Here we compare 6 point defects in crystals that contain iodine by their distance to the site's neighbours and change in volume per atom. All values come from calculations with PET-MAD-S 1.6+D3(BJ) in UPET 0.3.1.

| crystal | crystal structure | defect | mean distance to neighbours (Å) | change in volume (%) |
|---|---|---|---|---|
| HfIN | R-3m | Y-doped, cell of 24 atoms | 2.33 | 1.647 |
| SbSeI | Pnma | 12.5% Mg | 2.76 | -0.086 |
| LiCu3I4 | P-43m | Br-doped, cell of 32 atoms | 2.49 | -1.128 |
| SbI3 | R-3 | As-doped, cell of 32 atoms | 2.89 | -1.199 |
| AgI | rock salt | 6.25% S | 2.59 | -1.885 |
| BiI | C2/m | 25% Te | 2.97 | -5.078 |

As a rule, the change in volume per atom is smaller where the distance to the site's neighbours is larger. Compare SbSeI with 12.5% Mg with Br-doped LiCu3I4: the distance to the site's neighbours is 2.76 Å for SbSeI with 12.5% Mg and 2.49 Å for Br-doped LiCu3I4, while the change in volume per atom is -0.086 % and -1.128 %. So the crystal with the larger distance to the site's neighbours here has the larger change in volume per atom. The distance to the site's neighbours ranges from 2.33 Å for Y-doped HfIN to 2.97 Å for BiI with 25% Te.